Calculated values of volume per atom, band gap and effective hole mass for crystals of space group P1

The table below gives the volume per atom, band gap and effective hole mass for 15 crystals of space group P1. All values were obtained from PBEsol calculations carried out in the unnamed code.

```
crystal         volume per atom (Å³)  band gap (eV)  hole mass (mₑ)
ZrHf3S8                         19.2            0.9            0.35
Al4Ga2SbAs3P2                   22.8            1.1            0.22
YSc2In2N5                       12.4            1.4            0.81
Mg3ZnSi4N8                      10.6            3.7            1.21
ZnBe2Cd3Te6                     28.6            1.4            0.23
Zr3HfS8                         19.4            0.8            0.36
Zn4Cd8Te4Se3S5                  26.4            0.6            0.24
Zn10TeSe3S6                     20.9            1.6            0.32
Si8Ge3Sn                        21.7            0.4            0.17
ScAlGa4In2O12                   11.2            2.2            0.90
Zn2HgSe3                        21.8            0.3            0.47
Zn6Te2Se3S                      21.3            0.4            0.41
Al3Ga3As4P2                     21.9            1.3            0.20
Al3Ga2In3As2P6                  22.7            1.1            0.27
Cd2SiGeAs3P                     23.6            0.4            0.09
```

With a volume per atom of 28.6 Å³, ZnBe2Cd3Te6 stands at the upper end of the range, while Mg3ZnSi4N8, at 10.6 Å³, marks the lower end. In general, the effective hole mass decreases as the volume per atom increases, so that a larger volume per atom mostly goes with a smaller effective hole mass.

For Zn4Cd8Te4Se3S5 and Si8Ge3Sn the trend is reversed: Zn4Cd8Te4Se3S5 has the larger volume per atom of the two (26.4 Å³ against 21.7 Å³), while its effective hole mass is larger (0.24 mₑ against 0.17 mₑ). A mean volume per atom of 26.2 Å³ is found for the 3 crystals that contain cadmium, and one of 18.8 Å³ for all others.